### Crystals of space group F-43m that contain molybdenum: Debye temperature, minimum optical phonon frequency and volume per atom

For 10 crystals of space group F-43m that contain molybdenum, the Debye temperature, minimum optical phonon frequency and volume per atom were calculated with MACE-MPA-0 using MACE 0.3.16, and the results are collected in the following table.

| crystal | elastic Debye temperature (K) | min. optical phonon at Γ (cm⁻¹) | volume per atom (Å³) |
|---|---|---|---|
| AlMo4Se8 | 289 | 49 | 20.83 |
| InMo4Se8 | 263 | 59 | 21.83 |
| TiCo4Mo | 388 | 36 | 12.25 |
| TaRhWMo | 259 | 113 | 15.92 |
| AlCoMo2 | 384 | 110 | 13.95 |
| InMo4S8 | 367 | 87 | 18.97 |
| NbCo4Mo | 389 | 43 | 12.40 |
| TaIrWMo | 209 | 109 | 16.04 |
| TaRuWMo | 338 | 125 | 15.89 |
| FeMo4Se8 | 293 | 53 | 20.58 |

A larger volume per atom usually goes together with a lower Debye temperature in this table. Not every pair follows this rule. With 20.83 Å³ against 16.04 Å³, AlMo4Se8 has a larger volume per atom than TaIrWMo, but its Debye temperature is higher: 289 K compared with 209 K. Likewise, FeMo4Se8 has a larger volume per atom than TaRhWMo (20.58 Å³ and 15.92 Å³, respectively), and yet its Debye temperature is higher, with 293 K compared with 259 K. The mean Debye temperature is 387 K among the 3 crystals that contain cobalt and 288 K among those that do not.